The table below gives the maximum gap near the Fermi level and substitution energy of 9 selenium-doped crystals, calculated with PBEsol in VASP 6.6.1.

```
crystal    crystal structure                             defect  max. gap near the Fermi level (eV)  substitution energy (eV)
YGaO3                   Pnma         Se-doped, cell of 40 atoms                                 2.9                      5.85
Na3InP2O8               C2/m         Se-doped, cell of 42 atoms                                 2.9                      4.10
Ge2PBr                     –  Se-doped, sheet, cell of 32 atoms                                 1.0                      1.11
MgZn2S3                 P3m1         Se-doped, cell of 48 atoms                                 2.2                      0.57
ZnGaPS                   R3m         Se-doped, cell of 28 atoms                                 1.7                      0.31
BaNa2S2                P-3m1         Se-doped, cell of 30 atoms                                 2.9                      0.16
NaSrAs                 P-62m         Se-doped, cell of 27 atoms                                 0.6                     −0.35
Al2SbAs                  R3m         Se-doped, cell of 28 atoms                                 0.8                     −0.47
Na4HgP2                 R-3m         Se-doped, cell of 28 atoms                                 0.7                     −0.67
```

The substitution energy runs from −0.67 eV for Se-doped Na4HgP2 up to 5.85 eV for Se-doped YGaO3. In most cases, going to a crystal with a higher substitution energy also brings a larger maximum gap near the Fermi level. A counterexample is Se-doped Ge2PBr, which has a higher substitution energy than Se-doped BaNa2S2 (1.11 eV against 0.16 eV) and still a maximum gap near the Fermi level that is smaller (1.0 eV against 2.9 eV).